Each row gives volume per atom, maximum zone-centre phonon frequency without LO shift, transverse speed of sound and bulk modulus for one of 15 crystals that contain aluminium. The values come from MACE-MPA-0 calculations in MACE 0.3.16.

| crystal | structure | volume per atom (Å³) | max. phonon at Γ, no LO shift (cm⁻¹) | transverse speed of sound (km/s) | bulk modulus (GPa) |
|---|---|---|---|---|---|
| AlCo2Cu | C2/c | 11.6 | 369.59 | 2.81 | 157.12 |
| Hf2Al3Rh | R-3m | 16.9 | 383.86 | 2.99 | 137.71 |
| Al2Ga2Bi2S9 | Pbam | 23.6 | 391.25 | 2.27 | 30.56 |
| TiAlIr4 | F-43m | 16.0 | 284.97 | 2.01 | 233.38 |
| AlGa2As3 | P3m1 | 23.5 | 332.50 | 2.72 | 71.21 |
| AlIn5As6 | Cm | 28.5 | 323.49 | 2.09 | 55.21 |
| AlGaCu2Te2Se2 | C2 | 25.3 | 299.22 | 2.09 | 51.07 |
| Al3CoNi | Imm2 | 13.2 | 345.57 | 3.29 | 124.23 |
| TiAl6W | C2/m | 14.9 | 349.80 | 4.16 | 147.75 |
| AlAg6As | Pmm2 | 17.7 | 196.41 | 1.49 | 81.97 |
| Al2Ni6BiSb | Pmm2 | 15.2 | 296.31 | 2.34 | 124.76 |
| Al3Fe4 | I4/mmm | 12.6 | 357.37 | 3.37 | 126.12 |
| ScAl2InN4 | Pm | 12.7 | 670.03 | 3.95 | 147.39 |
| AlNiRh | P3m1 | 13.0 | 339.26 | 2.96 | 167.55 |
| TiAlWC | P6_3mc | 13.4 | 621.17 | 3.78 | 212.98 |

TiAl6W has the highest transverse speed of sound in the table, at 4.16 km/s. AlAg6As has the lowest, at 1.49 km/s. In most cases, the crystal with the higher maximum zone-centre phonon frequency without LO shift also has the higher transverse speed of sound. An exception: Al2Ga2Bi2S9 has a higher maximum zone-centre phonon frequency without LO shift than Al3CoNi (391.25 cm⁻¹ against 345.57 cm⁻¹), yet its transverse speed of sound of 2.27 km/s is lower than the 3.29 km/s of Al3CoNi.